Results for crystals with the rutile structure: lattice parameter a, elastic constant C13 and density

The table below lists the lattice parameter a, elastic constant C13 and density of 12 crystals with the rutile structure, all of which were calculated with PET-OMAD-S in UPET 0.3.1.

```
crystal  a (Å)  C13 (GPa)  density (g/cm³)
BeH2     3.810      56.32              1.1
MgH2     4.474      33.29              1.5
K2O      6.015      13.42              2.1
SiO2     4.195     179.90              4.2
TiO2     4.591     157.83              4.3
GeO2     4.427     164.65              6.1
SnO2     4.770     136.49              6.8
RhO2     4.470     186.56              7.3
HfO2     4.816     147.62              9.4
WO2      4.963     166.65             10.9
OsO2     4.452     217.86             11.7
IrO2     4.475     202.62             11.8
```

Among these crystals, OsO2 has the highest elastic constant C13, at 217.86 GPa, while K2O has the lowest, at 13.42 GPa. Looking across the table, the elastic constant C13 and the density mostly move together, so that a higher elastic constant C13 usually comes with a higher density. Against this trend, SiO2 combines a higher elastic constant C13 than HfO2 (179.90 GPa versus 147.62 GPa) with a density that is lower (4.2 g/cm³ versus 9.4 g/cm³). A further exception appears in the comparison of BeH2 with K2O, where the higher elastic constant C13 belongs to BeH2 (56.32 GPa as opposed to 13.42 GPa) even though the density of BeH2, 1.1 g/cm³, is lower than that of K2O, 2.1 g/cm³.